**Crystals that contain oxygen: mean nearest-neighbour distance, minimum optical phonon frequency and maximum zone-centre phonon frequency without LO shift**

For 7 crystals that contain oxygen, the mean nearest-neighbour distance, minimum optical phonon frequency and maximum zone-centre phonon frequency without LO shift were calculated at the PBE+D3(BJ) level using VASP. The results are collected in the following table.

```
crystal,mean nearest-neighbour distance (Å),min. optical phonon at Γ (cm⁻¹),"max. phonon at Γ, no LO shift (cm⁻¹)"
CaTiCl2O2 (Pmm2),2.192,-211.12,563
GeSnO4 (Cmmm),1.948,108.66,777
Cu2O (Pn-3m),1.845,63.01,644
ZrMo2O8 (P-3m1),1.792,34.13,986
Si2CO2 (I-4m2),1.718,265.57,955
V2MoSiO10 (P-4),1.679,117.20,1010
AlHO2 (Pnnm),1.386,-402.23,1597
```

The largest mean nearest-neighbour distance in the table belongs to CaTiCl2O2, with 2.192 Å. The smallest belongs to AlHO2, with 1.386 Å. In general, the higher the maximum zone-centre phonon frequency without LO shift, the smaller the mean nearest-neighbour distance, although the trend is not strict. Compare GeSnO4 and Cu2O: the maximum zone-centre phonon frequency without LO shift is 777 cm⁻¹ for GeSnO4 and 644 cm⁻¹ for Cu2O, so GeSnO4 has the higher maximum zone-centre phonon frequency without LO shift. Its mean nearest-neighbour distance, however, is larger: 1.948 Å against 1.845 Å. In the table, a negative phonon frequency denotes an imaginary frequency. Its presence shows that the structure is not stable in this form.